Films that contain gallium and their calculated ionisation energy, surface energy and band gap

The table below gives the ionisation energy, surface energy and band gap of 16 films that contain gallium, as calculated with PBEsol in the unnamed plane-wave code.

| crystal | crystal structure | film | ionisation energy (eV) | surface energy (J/m²) | band gap (eV) |
|---|---|---|---|---|---|
| Al2GaAs3(11-20) | P3m1 | 4.0 Å | 5.5 | 0.63 | 1.73 |
| AlGaO3(010) | Cc | 11.2 Å | 7.2 | 1.09 | 3.03 |
| AlGaIn3P5(010) | Cm | 4.0 Å | 5.6 | 0.63 | 1.85 |
| GaIn3N4(11-20) | R3m | 8.6 Å | 5.2 | 1.39 | 0.47 |
| AlGaBi2(11-20) | P3m1 | 4.5 Å | 4.8 | 0.36 | 1.12 |
| GaIn3As4(010) | Cm | 10.6 Å | 4.9 | 0.55 | 0.71 |
| Ga2In2BiP3(010) | Cm | 8.2 Å | 4.8 | 0.48 | 0.94 |
| GaAgBrN(11-20) | R3m | 5.0 Å | 5.5 | 0.64 | 0.68 |
| ScGa3C3(11-20) | P-6m2 | 8.6 Å | 4.0 | -0.07 | 0.28 |
| GaInN2(010) | Cm | 8.4 Å | 5.5 | 1.52 | 0.79 |
| Ga3In2As5(11-20) | R3m | 8.3 Å | 5.0 | 0.56 | 1.00 |
| GaAs(11-20) | wurtzite | 6.0 Å | 5.3 | 0.65 | 0.81 |
| Ga5AsP4(11-20) | R3m | 7.8 Å | 5.3 | 0.82 | 1.06 |
| AlGaAsN(11-20) | P3m1 | 10.6 Å | 4.5 | -0.10 | 0.30 |
| AlGa3PN3(010) | Cm | 8.3 Å | 5.1 | 0.89 | 1.22 |
| AlGaInSb2P(110) | C222_1 | 5.7 Å | 4.4 | 0.57 | 0.66 |

The highest surface energy in the table belongs to GaInN2(010) (1.52 J/m²). The lowest is that of AlGaAsN(11-20) (-0.10 J/m²). In general, a higher surface energy is accompanied by a higher ionisation energy, though the relation is not strict.

Compare GaIn3N4(11-20) and AlGaIn3P5(010): the surface energy is higher for GaIn3N4(11-20) (1.39 J/m² against 0.63 J/m²), whereas the ionisation energy of GaIn3N4(11-20) is lower (5.2 eV against 5.6 eV). This does not follow the tendency. A further exception is found in AlGa3PN3(010) and Al2GaAs3(11-20): AlGa3PN3(010) has the higher surface energy (0.89 J/m² against 0.63 J/m²), yet its ionisation energy (5.1 eV) is lower than that of Al2GaAs3(11-20) (5.5 eV).